## Crystals that contain lutetium: calculated band gaps

Calculations with GPAW 26.7.0 at the HSE06@PBE level supply the band gaps of the 11 crystals that contain lutetium assembled in the table. Structural relaxation preceded the calculations and was performed with PBEsol. The mean atomic mass requires no calculation, since it is fixed by the formula of each crystal.

```
crystal            mean atomic mass (u)  band gap (eV)
LuYSi2O7 (C2)                        39          6.796
LuYF6 (Fm-3m)                        47          9.321
LuAl2BiO6 (Fm-3m)                    53          4.001
LuGaO3 (Cm)                          59          4.595
La2LuYO6 (P3m1)                      64          5.973
Lu2InSbO6 (R3)                       68          3.324
LuTaO4 (Cmmm)                        70          4.638
Lu3YO6 (R3)                          71          6.314
LuSF (R-3m)                          75          3.409
RbLuSe2 (R-3m)                      105          2.779
RbLuTe2 (R-3m)                      129          1.966
```

Taken together, the entries show the band gap falling as the mean atomic mass grows in most cases, so that a higher mean atomic mass mostly goes with a smaller band gap. One pair that goes against it is Lu3YO6 and LuAl2BiO6. Although Lu3YO6 has the higher mean atomic mass, 71 u compared with 53 u, its band gap of 6.314 eV is larger than the 4.001 eV of LuAl2BiO6.